## Calculated maximum zone-centre phonon frequency without LO shift, mean nearest-neighbour distance and minimum optical phonon frequency of crystals of space group I4/mmm

The maximum zone-centre phonon frequency without LO shift, mean nearest-neighbour distance and minimum optical phonon frequency listed here for 11 crystals of space group I4/mmm are calculated values (PET-MAD-S 1.6, UPET). The mean atomic mass is taken from the formula, not computed.

| crystal | max. phonon at Γ, no LO shift (cm⁻¹) | mean nearest-neighbour distance (Å) | mean atomic mass (u) | min. optical phonon at Γ (cm⁻¹) |
|---|---|---|---|---|
| MgN2 | 1635.45 | 1.51 | 17.4 | 164.9 |
| CaNi2P2 | 338.03 | 2.41 | 43.9 | 122.3 |
| TaAl3 | 357.18 | 2.71 | 65.5 | 179.1 |
| Ga2TeS2 | 248.38 | 2.70 | 66.2 | 46.2 |
| MgZr3 | 244.65 | 3.16 | 74.5 | 83.4 |
| NbGa3 | 242.94 | 2.68 | 75.5 | 92.8 |
| Ca2HfSe4 | 253.16 | 2.64 | 82.1 | -76.2 |
| CsAgO | 490.70 | 2.36 | 85.6 | 32.9 |
| BaSn2P2 | 184.78 | 2.88 | 87.3 | 24.1 |
| Zr3Sn | 219.77 | 3.06 | 98.1 | 126.7 |
| InAu3Sb2 | 144.77 | 2.80 | 158.2 | 15.0 |

A larger mean nearest-neighbour distance generally goes with a lower maximum zone-centre phonon frequency without LO shift here, though not in every case. Not every pair fits. Although the mean nearest-neighbour distance of MgZr3 is larger than that of InAu3Sb2 (3.16 Å, 2.80 Å), its maximum zone-centre phonon frequency without LO shift, 244.65 cm⁻¹, is higher than the 144.77 cm⁻¹ of InAu3Sb2. TaAl3 is another exception: its mean nearest-neighbour distance is larger than that of NbGa3 (2.71 Å against 2.68 Å), yet its maximum zone-centre phonon frequency without LO shift, 357.18 cm⁻¹, is higher than the 242.94 cm⁻¹ of NbGa3.

The phonon table gives imaginary frequencies with a minus sign. Their presence means that the structure is not stable in this form.